### Work function, density of states near the Fermi level and mean nearest-neighbour distance across single layers

For 18 single layers I calculated the work function, density of states near the Fermi level and mean nearest-neighbour distance with PBE, using GPAW 26.7.0, and collected the results in the table below.

\begin{tabular}{lrrr}
\hline
crystal & work function (eV) & DOS within 0.2 eV of the Fermi level (states/eV per atom) & mean nearest-neighbour distance (Å) \\
\hline
NbCrS4 & 5.7 & 0.5 & 2.398 \\
ZrTiVS6 & 5.9 & 0.5 & 2.424 \\
ZrTiWS6 & 5.5 & 0.6 & 2.451 \\
TaNb2S6 & 5.4 & 0.5 & 2.458 \\
TaFeSe4 & 4.7 & 0.3 & 2.460 \\
NbSn3S8 & 5.9 & 0.4 & 2.539 \\
TaSnSe3S & 5.3 & 0.4 & 2.562 \\
MoSnSe4 & 5.3 & 0.4 & 2.592 \\
ZrTaMoSe6 & 5.0 & 0.5 & 2.606 \\
Ga2TeSe2 & 5.3 & 0.3 & 2.622 \\
FeBr2 & 5.2 & 0.9 & 2.627 \\
PdBr2 & 5.5 & 2.4 & 2.663 \\
ZrTiPTe2 & 5.0 & 0.5 & 2.667 \\
ReTe2 & 3.9 & 0.7 & 2.699 \\
Ta4TeSe & 3.8 & 0.7 & 2.820 \\
Cd4Te3Se & 4.8 & 0.2 & 2.890 \\
YTe3 & 4.8 & 0.2 & 3.132 \\
LaTe3 & 5.1 & 0.2 & 3.197 \\
\hline
\end{tabular}

There is a general tendency for the work function to be smaller when the mean nearest-neighbour distance is larger, but it is a tendency, not a strict rule. PdBr2 and TaFeSe4 go against the trend. The mean nearest-neighbour distance is larger for PdBr2 (2.663 Å versus 2.460 Å), but the work function of PdBr2 (5.5 eV) is larger than that of TaFeSe4 (4.7 eV). A further case is LaTe3 against ReTe2. With 3.197 Å against 2.699 Å, LaTe3 has the larger mean nearest-neighbour distance, but its work function is larger: 5.1 eV against 3.9 eV. The mean work function is 5.6 eV for the 6 crystals that contain sulfur and 4.9 eV for all the others.